## Table of volume per atom, minimum direct gap and density: crystals that contain lithium

For 15 crystals that contain lithium, volume per atom, minimum direct gap and density were calculated with PBE, using GPAW 26.7.0. The table gives the results. Mean atomic masses come from the formulas, not from the calculations.

```
crystal,structure,mean atomic mass (u),volume per atom (Å³),minimum direct gap (eV),density (g/cm³)
CsLi3S2,P-3m1,36.3,33.998,2.8,1.8
LiSbTe2,R3m,96.0,36.722,0.7,4.3
Li3As,Fm-3m,23.9,14.568,2.3,2.7
Na2Li2SeS,R3m,28.5,21.336,2.6,2.2
LiAlTe2,I-42d,72.3,30.692,2.5,3.9
Li2ScInI6,Fm-3m,93.5,46.370,1.7,3.3
Li2HCl,P4/mbm,12.6,14.028,3.1,1.5
Li2Te,antifluorite,47.2,23.116,3.1,3.4
LiNbO3,P4mm,29.6,12.874,2.7,3.8
K3NaLi4S4,P-43m,24.7,24.708,2.7,1.7
Li2CuTeS3I,Cm,53.5,24.389,1.3,3.6
Li2Se,antifluorite,31.0,18.196,3.3,2.8
NaLi2HfCuSe4,P-42m,66.1,26.728,2.5,4.1
Na3Li3Sb2,P3m1,41.7,24.858,0.9,2.8
Na2LiGaAs2,Cmce,45.4,21.318,0.7,3.5
```

Mean atomic mass and density tend to rise together. A higher mean atomic mass usually comes with a higher density. Li2ScInI6 and LiNbO3 go against this. Li2ScInI6 has the higher mean atomic mass (93.5 u against 29.6 u), yet its density is lower: 3.3 g/cm³ against 3.8 g/cm³. Despite heavier atoms, Li2ScInI6 is the less dense one. Its volume per atom is 46.370 Å³, compared with 12.874 Å³ in LiNbO3, and since density is mean atomic mass divided by volume per atom, that settles it. Mean density: 3.8 g/cm³ for the 4 crystals that contain tellurium, 2.7 g/cm³ for the others. LiSbTe2 has the highest density in the table, 4.3 g/cm³. Li2HCl has the lowest, 1.5 g/cm³.